The table below lists maximum atomic spin moment and density of states near the Fermi level for 12 crystals of three elements, all calculated with LDA in FLEUR. Before these calculations, all structures had been relaxed with PBEsol.

```json
[
  {"crystal": "Hf3CrN4", "structure": "Pm-3m", "max. spin moment of an atom (μB)": 2.6, "DOS within 0.2 eV of the Fermi level (states/eV per atom)": 0.36},
  {"crystal": "MnCoO3", "structure": "R-3", "max. spin moment of an atom (μB)": 2.3, "DOS within 0.2 eV of the Fermi level (states/eV per atom)": 0.60},
  {"crystal": "FePtB", "structure": "Ima2", "max. spin moment of an atom (μB)": 2.0, "DOS within 0.2 eV of the Fermi level (states/eV per atom)": 0.79},
  {"crystal": "ThMn2Si2", "structure": "I4/mmm", "max. spin moment of an atom (μB)": 1.5, "DOS within 0.2 eV of the Fermi level (states/eV per atom)": 0.84},
  {"crystal": "Co3Pb2S2", "structure": "R-3m", "max. spin moment of an atom (μB)": 0.0, "DOS within 0.2 eV of the Fermi level (states/eV per atom)": 0.86},
  {"crystal": "AlCoNi2", "structure": "R-3m", "max. spin moment of an atom (μB)": 1.6, "DOS within 0.2 eV of the Fermi level (states/eV per atom)": 0.97},
  {"crystal": "Fe3Ni2Pd", "structure": "C2/m", "max. spin moment of an atom (μB)": 2.6, "DOS within 0.2 eV of the Fermi level (states/eV per atom)": 0.97},
  {"crystal": "CoNiCu", "structure": "P3m1", "max. spin moment of an atom (μB)": 1.5, "DOS within 0.2 eV of the Fermi level (states/eV per atom)": 1.07},
  {"crystal": "Fe2Ni2N", "structure": "Cmmm", "max. spin moment of an atom (μB)": 1.9, "DOS within 0.2 eV of the Fermi level (states/eV per atom)": 1.08},
  {"crystal": "Mn3PdN", "structure": "Pm-3m", "max. spin moment of an atom (μB)": 2.1, "DOS within 0.2 eV of the Fermi level (states/eV per atom)": 1.40},
  {"crystal": "PrIn5Rh", "structure": "P4/mmm", "max. spin moment of an atom (μB)": 2.0, "DOS within 0.2 eV of the Fermi level (states/eV per atom)": 1.71},
  {"crystal": "PrGaO3", "structure": "cubic perovskite", "max. spin moment of an atom (μB)": 2.0, "DOS within 0.2 eV of the Fermi level (states/eV per atom)": 2.07}
]
```

Maximum atomic spin moment and density of states near the Fermi level look unrelated in this set, at least as far as we can tell from the table. Mean maximum atomic spin moment: 1.4 μB for the 4 crystals that contain cobalt, 2.1 μB for all others.